**Crystals of two elements compared by net spin moment per atom and band gap**

Below are net spin moment per atom and band gap of 6 crystals of two elements. None of the values is measured. They were computed in VASP 6.6.1 with PBEsol+U. The structures were relaxed beforehand with r2SCAN. The mean atomic mass column needs no calculation. The formula alone fixes it.

```
crystal,structure,net moment per atom (μB),mean atomic mass (u),band gap (eV)
MnO2,P4_2nm,0.000,28.98,0.59
V2O3,R-3c,0.800,29.98,0.00
CrF2,P2_1/c,1.333,30.00,2.46
VO2,rutile,0.333,27.65,0.00
Fe2O3,R-3c,2.000,31.94,1.01
VO2,P4_2/mnm,0.333,27.65,0.00
```

Split the table by whether the crystals contain vanadium. The 3 that do average 0.00 eV in band gap. The rest average 1.35 eV. The band gap and the mean atomic mass tend to rise together. Crystals with a larger band gap mostly have a higher mean atomic mass. MnO2 and V2O3 form an exception. MnO2 has a larger band gap (0.59 eV against 0.00 eV). Its mean atomic mass is lower all the same (28.98 u against 29.98 u).